Calculated volume per atom and density for crystals that contain selenium

This table holds the calculated volume per atom and density of 9 crystals that contain selenium. The calculations were done in MACE at the MACE-MPA-0+D3(BJ) level. The mean atomic mass is taken from the formula of each crystal rather than from the calculations.

| crystal | structure | volume per atom (Å³) | mean atomic mass (u) | density (g/cm³) |
|---|---|---|---|---|
| Bi2Te2Se | R-3m | 32.072 | 150 | 7.79 |
| Bi4TeSe4O | Cm | 28.826 | 130 | 7.46 |
| Ba2TeSe | P4/mmm | 39.353 | 120 | 5.08 |
| Sb8Te5SeS6 | Pm | 28.504 | 94 | 5.49 |
| Zn2CdHgSe2S2 | Pm | 24.072 | 83 | 5.74 |
| Sn5Se7S3 | Cm | 24.535 | 83 | 5.61 |
| W2Mo2SeS7 | P3m1 | 18.116 | 72 | 6.59 |
| Ga4TeSeS2 | Cm | 24.236 | 69 | 4.71 |
| MgSe | rock salt | 19.883 | 52 | 4.31 |

Looking at the volume per atom column, the values range from 18.116 Å³ for W2Mo2SeS7 up to 39.353 Å³ for Ba2TeSe. On the whole, a larger volume per atom tends to come with a higher mean atomic mass. An exception: Ba2TeSe has a volume per atom of 39.353 Å³ and Bi2Te2Se one of 32.072 Å³, so the volume per atom of Ba2TeSe is larger. Even so, the mean atomic mass of Ba2TeSe (120 u) is lower than that of Bi2Te2Se (150 u). Among the entries, 5 crystals contain tellurium. Their volume per atom averages 30.598 Å³, and that of the other crystals 21.651 Å³.